### Calculated maximum atomic spin moment, gap between filled and empty levels and defect formation energy for sulfur vacancies

Here are maximum atomic spin moment, gap between filled and empty levels and defect formation energy for 7 sulfur vacancies. Every value was calculated with r2SCAN, using VASP.

<table>
<tr><th>crystal</th><th>crystal structure</th><th>defect</th><th>max. spin moment of an atom (μB)</th><th>gap between filled and empty levels (eV)</th><th>defect formation energy (eV)</th></tr>
<tr><td>NaCrS2</td><td>R-3m</td><td>S vacancy, cell of 27 atoms</td><td>3.1</td><td>0.24</td><td>3.737</td></tr>
<tr><td>Rb4MoS4</td><td>P-43m</td><td>S vacancy, cell of 35 atoms</td><td>1.9</td><td>0.58</td><td>3.467</td></tr>
<tr><td>CrAl3Cd2S8</td><td>R-3m</td><td>S vacancy (next to 3 Al and 1 Cd), cell of 27 atoms</td><td>3.0</td><td>0.76</td><td>3.292</td></tr>
<tr><td>TiS3</td><td>–</td><td>S vacancy (4-fold site), sheet, cell of 31 atoms</td><td>0.3</td><td>0.00</td><td>2.677</td></tr>
<tr><td>TaCr3Ag2S8</td><td>R-3m</td><td>S vacancy (next to 1 Ag and 3 Cr), cell of 27 atoms</td><td>3.1</td><td>0.58</td><td>2.569</td></tr>
<tr><td>ZrSnS4</td><td>Imma</td><td>S vacancy (next to 1 Sn and 2 Zr), cell of 23 atoms</td><td>0.0</td><td>0.15</td><td>2.278</td></tr>
<tr><td>MnS</td><td>R-3m</td><td>S vacancy, cell of 27 atoms</td><td>4.4</td><td>1.06</td><td>1.824</td></tr>
</table>

Crystals with a larger gap between filled and empty levels mostly have a larger maximum atomic spin moment as well, though not in every case. Against the tendency, the S vacancy in Rb4MoS4 and the S vacancy in NaCrS2 stand the other way round in maximum atomic spin moment: the S vacancy in Rb4MoS4 has the larger gap between filled and empty levels (0.58 eV vs. 0.24 eV), but a maximum atomic spin moment of 1.9 μB, which is smaller than 3.1 μB. Each defect is neutral, and the energies assume atoms are exchanged with the pure elements.